**Work function and density of states near the Fermi level computed for films with (001) faces**

What follows are calculated work function and density of states near the Fermi level for 13 films with (001) faces. I did the calculations in SIESTA at the PW91 level. All structures had been relaxed with PBEsol first, and I used them as they were.

```
crystal       crystal structure                     film  work function (eV)  DOS within 0.2 eV of the Fermi level (states/eV per atom)
MoGe2(001)                 Pnma                    4.3 Å               3.823                                                       0.78
Co(001)                     fcc                    5.2 Å               4.377                                                       1.45
Co2MoB4(001)               Immm                   18.5 Å               4.796                                                       0.35
FeGe(001)                 P2_13                    6.9 Å               4.296                                                       0.79
CoNiSi2(001)               P2_1                    8.8 Å               4.567                                                       0.48
W3Mo2(001)                 C2/m                    5.0 Å               3.502                                                       0.96
Ta2NbC3(001)             I4/mmm                   13.4 Å               3.584                                                       0.29
ZrN(001)              rock salt                   13.7 Å               2.016                                                       0.29
MoB(001)                   Cmcm                    4.6 Å               4.089                                                       0.80
YNi(001)                      –  11 Å, Ni at the surface               2.476                                                       0.63
TaNb2(001)                    –  10 Å, Ta at the surface               3.248                                                       0.88
Y4Ni3Si(001)                  –  11 Å, Si at the surface               2.919                                                       0.84
Cu3Au2(001)                C2/m                    5.6 Å               4.466                                                       0.36
```

Take Co(001) and FeGe(001): the work function hardly differs (4.377 eV against 4.296 eV), while the density of states near the Fermi level goes from 1.45 states/eV per atom to 0.79 states/eV per atom. There is no pattern I can make out linking work function to density of states near the Fermi level for these crystals.